Calculations with TASK in VASP gave the minimum direct gaps of 17 crystals that contain gallium, which are listed in the table. The crystal structures had been relaxed with HSE06 before these calculations. The mean atomic masses were derived from the formulas alone.

| crystal | structure | mean atomic mass (u) | minimum direct gap (eV) |
|---|---|---|---|
| Ga3SbN2 | Cmc2_1 | 59.8 | 2.019 |
| Ga2Ag2TeSe3 | C2 | 90.0 | 1.400 |
| GaBN2 | R3m | 27.1 | 4.448 |
| GaInAsP | Pmm2 | 72.6 | 1.351 |
| AgGaS2 | I-42d | 60.4 | 2.352 |
| GaCuSe2 | R-3m | 72.8 | 1.466 |
| GaCuO2 | R-3m | 41.3 | 2.579 |
| Ga3AsN2 | Cmc2_1 | 52.0 | 2.364 |
| GaCuS2 | R-3m | 49.3 | 1.988 |
| LiGaO2 | R-3m | 27.2 | 5.241 |
| GaAsO3 | R3m | 38.5 | 5.058 |
| GaSiO3 | P-31m | 29.2 | 5.606 |
| SrAlGaSe4 | P4/nbm | 71.5 | 3.249 |
| InGaZnO4 | R3m | 44.8 | 2.705 |
| AlGa4InN6 | Cmmm | 42.1 | 2.725 |
| Ba2NbGaO6 | P4/mmm | 53.3 | 1.999 |
| GaInCu2S4 | I-4 | 55.0 | 1.390 |

Across the table, the minimum direct gap ranged from 1.351 eV for GaInAsP to 5.606 eV for GaSiO3. In general, the mean atomic mass was lower where the minimum direct gap was larger. SrAlGaSe4 (minimum direct gap 3.249 eV, mean atomic mass 71.5 u) and GaCuS2 (minimum direct gap 1.988 eV, mean atomic mass 49.3 u) did not fit: the crystal with the larger minimum direct gap had the higher mean atomic mass. The mean minimum direct gap was 3.865 eV for the 6 crystals that contain oxygen and 2.250 eV for all other entries.